Crystals that contain nickel: Fermi velocity and density of states near the Fermi level

For 7 crystals that contain nickel, the Fermi velocity and density of states near the Fermi level were calculated with LDA using FLEUR MaX-R8.1, and the results are collected in the following table. The crystal structures were relaxed beforehand with a different method, PBEsol.

```
crystal    structure  mean Fermi velocity (×10⁵ m/s)  DOS within 0.2 eV of the Fermi level (states/eV per atom)
InNiCu2        F-43m                            8.35                                                       0.41
NiCu2Ag          R3m                            5.41                                                       0.54
AlGaNiRu        P4mm                            5.33                                                       0.35
NiRu          P4/mmm                            3.88                                                       1.32
Ni3Sb     Cu3Au type                            2.71                                                       0.87
CrFeNiCu        P4mm                            2.52                                                       1.04
CoNi2Si      Heusler                            2.14                                                       1.26
```

- As a rule, though not without exceptions, the crystals whose density of states near the Fermi level is higher are those whose Fermi velocity is lower.
- The comparison of NiRu with CrFeNiCu runs against this pattern. Although NiRu has a higher density of states near the Fermi level (1.32 states/eV per atom versus 1.04 states/eV per atom), its Fermi velocity of 3.88 ×10⁵ m/s is higher than that of CrFeNiCu (2.52 ×10⁵ m/s).
- Of the crystals listed, 3 contain copper. Their mean Fermi velocity is 5.43 ×10⁵ m/s, while the mean for all others is 3.52 ×10⁵ m/s.